**Films that contain germanium: minimum direct gap and electron affinity**

The table lists minimum direct gap and electron affinity for 12 films that contain germanium, calculated with PBE in CP2K 2026.2. The calculations used structures previously relaxed with r2SCAN.

| crystal | crystal structure | film | minimum direct gap (eV) | electron affinity (eV) |
|---|---|---|---|---|
| Ge2SnTe2Se(11-20) | P3m1 | 6.3 Å | 0.86 | 4.324 |
| SiGe(10-10) | P6_3mc | 6.8 Å, H-capped | 1.08 | 3.507 |
| Si3Ge(110) | Cmcm | 12.7 Å, H-capped | 1.15 | 3.622 |
| Si3Ge2Sn(11-20) | P3m1 | 8.1 Å, H-capped | 1.22 | 3.381 |
| TiGeO4(010) | Cmmm | 13.0 Å | 1.32 | 6.349 |
| GeSnO4(001) | I4_1/a | 10.7 Å | 1.40 | 6.370 |
| Si2Ge3Sn(100) | I-4m2 | 4.1 Å, H-capped | 1.47 | 3.228 |
| ZrGeO4(010) | Cmmm | 6.7 Å | 1.76 | 5.757 |
| GeO2(001) | P4_12_12 | 10.8 Å | 2.23 | 5.819 |
| Si5Ge(100) | Imm2 | 3.9 Å, H-capped | 2.24 | 2.843 |
| Si2GeSn(11-20) | P3m1 | 6.2 Å, H-capped | 2.46 | 2.827 |
| SiGeO4(110) | I4_1md | 4.3 Å | 3.21 | 5.684 |

The electron affinity is largest for GeSnO4(001) (6.370 eV) and smallest for Si2GeSn(11-20) (2.827 eV). The data give no consistent trend of electron affinity with minimum direct gap. For GeO2(001) and Si5Ge(100), the minimum direct gap is 2.23 eV and 2.24 eV respectively, nearly the same, whereas the electron affinity is 5.819 eV and 2.843 eV. Among the 5 crystals that contain oxygen, the electron affinity averages 5.996 eV. The other crystals average 3.390 eV.